# Minimum optical phonon frequency, volume per atom and maximum zone-centre phonon frequency without LO shift across crystals of space group P3m1 that contain phosphorus, calculated values

The table below lists the minimum optical phonon frequency, volume per atom and maximum zone-centre phonon frequency without LO shift of 7 crystals of space group P3m1 that contain phosphorus, which I calculated with PET-OMat-S in UPET. Mean atomic mass is fixed by the formula, so it is not a result of these calculations.

| crystal | mean atomic mass (u) | min. optical phonon at Γ (cm⁻¹) | volume per atom (Å³) | max. phonon at Γ, no LO shift (cm⁻¹) |
|---|---|---|---|---|
| In3P2N | 70.07 | 45.49 | 22.82 | 472.35 |
| Al3P2N | 26.15 | 90.18 | 17.19 | 656.42 |
| In4SbP3 | 84.25 | 31.76 | 28.78 | 301.49 |
| Ga3P2N | 47.52 | 71.39 | 17.75 | 548.66 |
| Ga5InP6 | 54.11 | 43.04 | 21.77 | 373.18 |
| Ga2InAs2P | 72.51 | 44.89 | 24.72 | 313.14 |
| Ga5SbP6 | 54.68 | 13.54 | 22.36 | 351.28 |

Ordered by volume per atom, the crystals fall in exactly the same sequence as when ordered by mean atomic mass. The volume per atom goes up step by step in Al3P2N 17.19 Å³, Ga3P2N 17.75 Å³, In3P2N 22.82 Å³, as one element is exchanged for the element below it in the same group.